Calculations with PET-OMAD-S, carried out in UPET, give the minimum optical phonon frequency, heat capacity at 300 K, linear thermal expansion coefficient at 300 K and Poisson's ratio of the 14 crystals that contain boron listed below.

```json
[
  {"crystal": "B3PN2 (I-4m2)", "min. optical phonon at Γ (cm⁻¹)": 358.13, "isobaric heat capacity at 300 K (J/(K·mol of atoms))": 11.48, "linear thermal expansion at 300 K (×10⁻⁶/K)": 3, "Poisson's ratio": 0.154},
  {"crystal": "BAsO4 (I-4)", "min. optical phonon at Γ (cm⁻¹)": 204.93, "isobaric heat capacity at 300 K (J/(K·mol of atoms))": 15.06, "linear thermal expansion at 300 K (×10⁻⁶/K)": 6, "Poisson's ratio": 0.181},
  {"crystal": "CrB (I4_1/amd)", "min. optical phonon at Γ (cm⁻¹)": 184.82, "isobaric heat capacity at 300 K (J/(K·mol of atoms))": 17.05, "linear thermal expansion at 300 K (×10⁻⁶/K)": 6, "Poisson's ratio": 0.206},
  {"crystal": "GaB3P4 (P-43m)", "min. optical phonon at Γ (cm⁻¹)": 173.30, "isobaric heat capacity at 300 K (J/(K·mol of atoms))": 17.42, "linear thermal expansion at 300 K (×10⁻⁶/K)": 4, "Poisson's ratio": 0.214},
  {"crystal": "AlB2As3 (I-4m2)", "min. optical phonon at Γ (cm⁻¹)": 103.53, "isobaric heat capacity at 300 K (J/(K·mol of atoms))": 19.54, "linear thermal expansion at 300 K (×10⁻⁶/K)": 5, "Poisson's ratio": 0.253},
  {"crystal": "Ga2BAs3 (P3m1)", "min. optical phonon at Γ (cm⁻¹)": 54.06, "isobaric heat capacity at 300 K (J/(K·mol of atoms))": 22.11, "linear thermal expansion at 300 K (×10⁻⁶/K)": 6, "Poisson's ratio": 0.259},
  {"crystal": "AlGaBP3 (P3m1)", "min. optical phonon at Γ (cm⁻¹)": 79.58, "isobaric heat capacity at 300 K (J/(K·mol of atoms))": 19.95, "linear thermal expansion at 300 K (×10⁻⁶/K)": 4, "Poisson's ratio": 0.265},
  {"crystal": "Al2BP3 (P3m1)", "min. optical phonon at Γ (cm⁻¹)": 89.51, "isobaric heat capacity at 300 K (J/(K·mol of atoms))": 19.52, "linear thermal expansion at 300 K (×10⁻⁶/K)": 3, "Poisson's ratio": 0.274},
  {"crystal": "GaB2Sb3 (P3m1)", "min. optical phonon at Γ (cm⁻¹)": 50.25, "isobaric heat capacity at 300 K (J/(K·mol of atoms))": 21.03, "linear thermal expansion at 300 K (×10⁻⁶/K)": 4, "Poisson's ratio": 0.282},
  {"crystal": "Al2BAsP2 (I-4m2)", "min. optical phonon at Γ (cm⁻¹)": 94.46, "isobaric heat capacity at 300 K (J/(K·mol of atoms))": 20.09, "linear thermal expansion at 300 K (×10⁻⁶/K)": 4, "Poisson's ratio": 0.284},
  {"crystal": "NiB (Cmcm)", "min. optical phonon at Γ (cm⁻¹)": 210.39, "isobaric heat capacity at 300 K (J/(K·mol of atoms))": 18.71, "linear thermal expansion at 300 K (×10⁻⁶/K)": 8, "Poisson's ratio": 0.319},
  {"crystal": "NiB (Pnma)", "min. optical phonon at Γ (cm⁻¹)": 178.04, "isobaric heat capacity at 300 K (J/(K·mol of atoms))": 18.83, "linear thermal expansion at 300 K (×10⁻⁶/K)": 9, "Poisson's ratio": 0.320},
  {"crystal": "LuNi2B2C (I4/mmm)", "min. optical phonon at Γ (cm⁻¹)": 109.17, "isobaric heat capacity at 300 K (J/(K·mol of atoms))": 19.24, "linear thermal expansion at 300 K (×10⁻⁶/K)": 8, "Poisson's ratio": 0.328},
  {"crystal": "Ni2B (I4/mcm)", "min. optical phonon at Γ (cm⁻¹)": 150.64, "isobaric heat capacity at 300 K (J/(K·mol of atoms))": 21.00, "linear thermal expansion at 300 K (×10⁻⁶/K)": 10, "Poisson's ratio": 0.328}
]
```

B3PN2 has the highest minimum optical phonon frequency in the table, 358.13 cm⁻¹, and GaB2Sb3 the lowest minimum optical phonon frequency, 50.25 cm⁻¹. On the whole, a higher heat capacity at 300 K goes with a lower minimum optical phonon frequency in this table. Against this trend, Ni2B has a higher heat capacity at 300 K than Al2BP3 (21.00 J/(K·mol of atoms) and 19.52 J/(K·mol of atoms)), but a minimum optical phonon frequency that is higher, 150.64 cm⁻¹ as opposed to 89.51 cm⁻¹.